This table holds volume per atom and density for 10 elemental crystals. The values come from PBE calculations run in the unnamed code. PBE typically overestimates volumes slightly, so the densities it gives are slightly too low.

```
crystal        volume per atom (Å³)  density (g/cm³)
Sr (P6mm)                     55.19             2.64
Sb (I4_1/amd)                 29.50             6.85
Sc (P-6m2)                    24.65             3.03
Zr (Immm)                     22.86             6.63
Ir (diamond)                  21.57            14.80
S (Ia-3d)                     20.27             2.63
Zn (Fmmm)                     16.41             6.62
Si (Fmmm)                     14.64             3.19
Tc (bcc)                      14.61            11.02
B (Pmma)                       8.97             2.00
```

We see no clear relation between the density and the volume per atom here. Density is obtained by dividing the mean atomic mass by the volume per atom. Taking u and Å³ as units, the quotient times 1.6605 is the density in g/cm³. Compare Sr and S. Their densities are nearly equal (2.64 g/cm³ against 2.63 g/cm³), yet the volume per atom of Sr is 55.19 Å³ and that of S is 20.27 Å³.